This table gathers calculated values of minimum optical phonon frequency and lattice parameter a for 11 crystals of space group P-43m that contain phosphorus. The calculations used GFN1-xTB and were run in tblite 0.8.0.

\begin{tabular}{lrr}
\hline
crystal & min. optical phonon at Γ (cm⁻¹) & a (Å) \\
\hline
B4PN3 & 456.82 & 3.8944 \\
B4P3N & 302.47 & 4.3569 \\
GaB3P4 & 132.40 & 4.8905 \\
InB3P4 & -31.66 & 4.9939 \\
Al4AsP3 & 97.33 & 5.5549 \\
Al4As3P & 66.26 & 5.5653 \\
Al4SbP3 & 74.37 & 5.6125 \\
Al3InP4 & 78.35 & 5.6578 \\
Ga4As3P & 67.19 & 5.7363 \\
In4As3P & 17.87 & 6.0481 \\
In4SbP3 & 22.95 & 6.0897 \\
\hline
\end{tabular}

Crystals with a larger lattice parameter a tend to have a lower minimum optical phonon frequency. The trend does not hold for Al3InP4 and InB3P4. Although Al3InP4 has the larger lattice parameter a (5.6578 Å versus 4.9939 Å), its minimum optical phonon frequency of 78.35 cm⁻¹ is higher than the -31.66 cm⁻¹ of InB3P4.

Following common practice, imaginary phonon frequencies appear as negative numbers in the table. Their presence means the structure, as given, is not stable.